We consider 7 crystals of space group R3m. Their Fermi velocity and density of states near the Fermi level were computed in GPAW at the revPBE level and are listed below. The structures used here come from an earlier relaxation with PBEsol. The column for mean atomic mass is taken from the formula alone, not from the calculations.

| crystal | mean Fermi velocity (×10⁵ m/s) | mean atomic mass (u) | DOS within 0.2 eV of the Fermi level (states/eV per atom) |
|---|---|---|---|
| CrCdTe2 | 3.55 | 104.9 | 0.500 |
| TaGaGeC | 4.47 | 83.8 | 0.499 |
| CrCdSe2 | 2.96 | 80.6 | 0.524 |
| GaCuSeO | 3.01 | 57.1 | 0.390 |
| VGaGeC | 2.85 | 51.3 | 0.676 |
| CdSiP2 | 3.49 | 50.6 | 0.262 |
| TiCrCN | 2.69 | 31.5 | 0.664 |

Crystals with a higher mean atomic mass tend to have a higher Fermi velocity as well. The rule is not strict. CrCdSe2 is an exception. Its mean atomic mass is higher than that of CdSiP2 (80.6 u against 50.6 u). Yet its Fermi velocity, 2.96 ×10⁵ m/s, is lower than that of CdSiP2, 3.49 ×10⁵ m/s. At the top of the range lies TaGaGeC, with a Fermi velocity of 4.47 ×10⁵ m/s. At the bottom lies TiCrCN, with 2.69 ×10⁵ m/s.